**Band gaps of crystals that contain silicon**

We calculated the band gaps of 11 crystals that contain silicon. The method was rSCAN, and the program was VASP. The atomic positions and cells had been relaxed with r2SCAN before these runs. Note one point about the mean atomic mass. It is taken from the formula, not calculated.

| crystal | structure | band gap (eV) | mean atomic mass (u) |
|---|---|---|---|
| Si3Ge3SnC | Pmm2 | 0.0 | 54.11 |
| Si5GeSn2C4 | Pm | 0.0 | 41.54 |
| Si2GeN4 | P2_1/m | 4.2 | 26.40 |
| Co3NiRuSi10 | Imm2 | 0.0 | 41.16 |
| CoNi4Si10 | I4/m | 0.0 | 38.30 |
| SiC | wurtzite | 2.7 | 20.05 |
| SiGeO4 | P321 | 4.6 | 27.45 |
| CrSi2 | P6_222 | 0.6 | 36.06 |
| Si5Ge2SnC4 | Pm | 0.0 | 37.70 |
| HfSiO4 | Cmmm | 2.4 | 45.10 |
| Al2SiO5 | Cmcm | 6.5 | 20.26 |

In most cases, a crystal with a higher mean atomic mass has a smaller band gap. This is a tendency, not a law. Among the departures from this tendency is HfSiO4. Its mean atomic mass of 45.10 u exceeds the 37.70 u of Si5Ge2SnC4, whereas its band gap (2.4 eV) is larger than the 0.0 eV found for Si5Ge2SnC4. A further case does not fit either. For SiGeO4 the mean atomic mass is 27.45 u, and for SiC it is 20.05 u. The mean atomic mass of SiGeO4 is therefore higher. Its band gap, however, is larger: 4.6 eV for SiGeO4 and 2.7 eV for SiC.

These calculations do not show whether all of these crystals can be made. Some of them exist only on paper.